Crystals of space group I-42m: computed density and band gap

The following density and band gap of 20 crystals of space group I-42m were calculated with VASP at the PBE level. Unlike the other columns, the mean atomic mass follows directly from the formula.

| crystal | mean atomic mass (u) | density (g/cm³) | band gap (eV) |
|---|---|---|---|
| SiO2 | 20.03 | 2.25 | 5.7 |
| BaCdCl4 | 65.26 | 3.32 | 3.7 |
| Mg3CdSe4 | 62.65 | 3.78 | 2.0 |
| AlGa3P4 | 45.01 | 3.58 | 1.6 |
| Zn4Se3S | 66.31 | 4.85 | 1.3 |
| BP | 20.89 | 2.21 | 1.3 |
| Al3InAs4 | 61.93 | 4.14 | 1.1 |
| MgCd3Te4 | 108.99 | 5.06 | 1.0 |
| GaIn3P4 | 67.26 | 4.48 | 0.6 |
| Ga3AlAs4 | 66.98 | 4.70 | 0.6 |
| Ga4As3P | 66.83 | 4.83 | 0.5 |
| Al4BSbP2 | 37.81 | 3.01 | 0.0 |
| AlIn3Sb4 | 107.31 | 5.13 | 0.0 |
| Ga3InAs4 | 77.96 | 5.13 | 0.0 |
| AlN | 20.49 | 3.29 | 0.0 |
| YbCu2Te4 | 115.79 | 6.33 | 0.0 |
| Zr2PdSi4Ge | 59.23 | 5.99 | 0.0 |
| PbO2 | 79.73 | 8.07 | 0.0 |
| Rb2Tl4HgSn | 163.47 | 7.25 | 0.0 |
| CdSnBi2Te4 | 144.94 | 7.86 | 0.0 |

As a rule, though not strictly, mean atomic masses and densities rise together in this table. GaIn3P4 and Zr2PdSi4Ge go against this tendency: GaIn3P4 has the higher mean atomic mass (67.26 u against 59.23 u), yet its density is lower (4.48 g/cm³ against 5.99 g/cm³). Despite heavier atoms, GaIn3P4 has the lower density. The reason is the volume per atom: 24.9 Å³ for GaIn3P4 against 16.4 Å³ for Zr2PdSi4Ge. Density is the mean atomic mass divided by that volume. The mean density is 6.42 g/cm³ for the 3 crystals that contain tellurium and 4.47 g/cm³ for all others.